The table below lists the densities of states near the Fermi level of 10 crystals of space group Cm, calculated with WC in FLEUR MaX-R8.1. The calculations start from structures that had been relaxed beforehand with r2SCAN. Unlike the other columns, the mean atomic mass comes from the formula alone and not from the calculations. Some of the crystals here exist only on paper, and calculations of this kind cannot show whether all of them can be made.

```
crystal    DOS within 0.2 eV of the Fermi level (states/eV per atom)  mean atomic mass (u)
HfWN                                                            0.32                125.45
TaReWP3                                                         0.41                107.32
TaWMoP3                                                         0.50                 92.28
HfW2MoSi5                                                       0.07                 86.95
TaWSi3Ge                                                        0.24                 86.95
Ta2Nb4C3                                                        0.32                 85.51
TiWN                                                            0.37                 81.90
W2MoSi5Ge                                                       0.10                 75.19
TaNb2VC2                                                        0.38                 73.62
VWSi3Ge                                                         0.34                 65.28
```

- In this table, the mean atomic mass and the density of states near the Fermi level show no clear relation to each other.
- HfW2MoSi5 and Ta2Nb4C3 differ little in mean atomic mass (86.95 u and 85.51 u) but clearly in density of states near the Fermi level (0.07 states/eV per atom and 0.32 states/eV per atom).
- TaWMoP3 shows the highest density of states near the Fermi level in the table (0.50 states/eV per atom), while the lowest belongs to HfW2MoSi5 (0.07 states/eV per atom).